Films with (110) faces compared by ionisation energy, electron affinity and band gap

Here we have 11 films with (110) faces. For each one, the ionisation energy, electron affinity and band gap were calculated with PBEsol in VASP 6.6.1.

```
crystal       crystal structure             film  ionisation energy (eV)  electron affinity (eV)  band gap (eV)
InAs(110)           zinc blende            6.6 Å                     4.9                    4.56           0.36
Ti2N2O(110)              Cmc2_1            5.1 Å                     4.9                    2.58           2.31
Si(110)                 diamond  3.8 Å, H-capped                     5.1                    3.04           2.04
AlAs(110)           zinc blende            4.1 Å                     5.7                    3.79           1.88
TlBr(110)             rock salt            4.6 Å                     5.7                    2.33           3.40
Zn2CdO3(110)             I4/mmm            6.7 Å                     5.0                    4.68           0.32
TiO2(110)                  Pbcn            3.5 Å                     7.7                    4.50           3.18
CsKSe(110)         half-Heusler            8.5 Å                     3.4                    1.79           1.61
InBi(110)           zinc blende            4.7 Å                     4.4                    3.68           0.73
CdGeP2(110)               I-42d            6.1 Å                     5.4                    4.88           0.57
SrF2(110)              fluorite            4.1 Å                     7.1                    1.14           5.94
```

The band gap and the electron affinity tend to go opposite ways. A larger band gap usually comes with a smaller electron affinity. There can be exceptions. Compare TiO2(110) with CsKSe(110). The band gap is 3.18 eV for TiO2(110) and 1.61 eV for CsKSe(110). The electron affinity is 4.50 eV for TiO2(110) and 1.79 eV for CsKSe(110). So here the trend breaks, since the electron affinity of TiO2(110) is larger. In the table, SrF2(110) has the largest band gap. That value is 5.94 eV. At the other end sits Zn2CdO3(110), with 0.32 eV.